For 9 crystals of four elements, the minimum optical phonon frequency, elastic constant C12 and maximum zone-centre phonon frequency without LO shift were computed at the PET-OMAD-S+D3(BJ) level in UPET and are listed here.

```
crystal     structure  min. optical phonon at Γ (cm⁻¹)  C12 (GPa)  max. phonon at Γ, no LO shift (cm⁻¹)
AlBAsN          P-6m2                             -132     165.72                                 949.6
Al4B3As6N         R3m                               30      54.51                                 933.0
Li2VBiO6           R3                              138      89.33                                 751.0
GaBiSO6          P312                               96     150.49                                 741.9
ScAl2InN4       P-42m                              173     139.04                                 671.6
Zn2BeSeS2       I-4m2                               68      37.24                                 559.0
WMoTe2S2        P-6m2                               37      49.99                                 425.9
Zn5Te2Se2S        R3m                               29      43.78                                 325.3
Mg2ZnCdTe4       P3m1                               25      36.51                                 286.2
```

On the whole, the elastic constant C12 tended to be higher where the maximum zone-centre phonon frequency without LO shift was higher. Al4B3As6N and GaBiSO6 went against the tendency. The maximum zone-centre phonon frequency without LO shift was higher for Al4B3As6N (933.0 cm⁻¹) than for GaBiSO6 (741.9 cm⁻¹), while the elastic constant C12 of Al4B3As6N (54.51 GPa) was lower than that of GaBiSO6 (150.49 GPa).

In the phonon table, negative frequencies stood for imaginary ones, which meant that the structure was not stable in this form.